Table of maximum atomic spin moment and band gap for crystals that contain chromium

Table lists 7 crystals that contain chromium with maximum atomic spin moment and band gap, calculated with PBE+U in VASP. Crystal structures were relaxed with PBEsol before these calculations. Mean atomic mass is not a calculated result. It follows from the formula.

```
crystal     structure  max. spin moment of an atom (μB)  mean atomic mass (u)  band gap (eV)
KEuHfCrO6       F-43m                              6.57                  51.8            0.0
Cr2SeO           R-3m                              3.86                  49.7            0.0
Cr2CdSe4       spinel                              3.23                  76.0            0.6
MgCr4CdSe8      F-43m                              3.23                  69.7            0.7
CrBiO3            R32                              2.95                  61.8            1.2
MgCr2O4        spinel                              2.94                  27.5            3.0
NaLiCr2F8        Immm                              2.95                  23.8            3.3
```

Crystals with a larger band gap mostly have a smaller maximum atomic spin moment. Counterexample: band gap of NaLiCr2F8 is larger than that of MgCr2O4 (3.3 eV, 3.0 eV), yet the maximum atomic spin moment of NaLiCr2F8 is larger (2.95 μB, 2.94 μB).